**Computed volume per atom and density of crystals that contain niobium**

The volume per atom and density in the following table were computed in VASP 6.6.1 with LDA, for 15 crystals that contain niobium. The mean atomic mass is given by the formula alone, so it is not a calculated result.

| crystal | volume per atom (Å³) | mean atomic mass (u) | density (g/cm³) |
|---|---|---|---|
| NbB2 (P6/mmm) | 8.9 | 38.18 | 7.09 |
| SrNbO3 (cubic perovskite) | 12.7 | 45.70 | 6.00 |
| Rb2LiNbF6 (Fm-3m) | 13.4 | 38.48 | 4.78 |
| NbSi2 (P6_422) | 14.2 | 49.69 | 5.83 |
| NbZn3 (Cu3Au type) | 14.2 | 72.26 | 8.46 |
| NbSi (CsCl type) | 15.0 | 60.50 | 6.68 |
| NbRh (P4/mmm) | 15.1 | 97.91 | 10.80 |
| Nb2Ru (Fmmm) | 15.8 | 95.63 | 10.04 |
| Nb5Pd3 (I4/mmm) | 15.9 | 97.97 | 10.22 |
| NbAu2 (P6/mmm) | 16.5 | 162.28 | 16.33 |
| TiNb3 (Cu3Au type) | 17.2 | 81.65 | 7.88 |
| Nb3Pb (Pm-3n) | 18.3 | 121.48 | 11.03 |
| NbTe (WC type) | 20.6 | 110.25 | 8.89 |
| NbTe2 (CdI2 type) | 24.8 | 116.04 | 7.77 |
| NbTe4 (P4/mcc) | 28.0 | 120.66 | 7.17 |

Looking down the columns, the crystals with the higher mean atomic mass usually also have the larger volume per atom. This does not hold for NbAu2 and NbTe. Although NbAu2 has a higher mean atomic mass, 162.28 u against 110.25 u, its volume per atom of 16.5 Å³ is smaller than the 20.6 Å³ of NbTe. The smallest volume per atom belongs to NbB2, at 8.9 Å³. The largest belongs to NbTe4, at 28.0 Å³.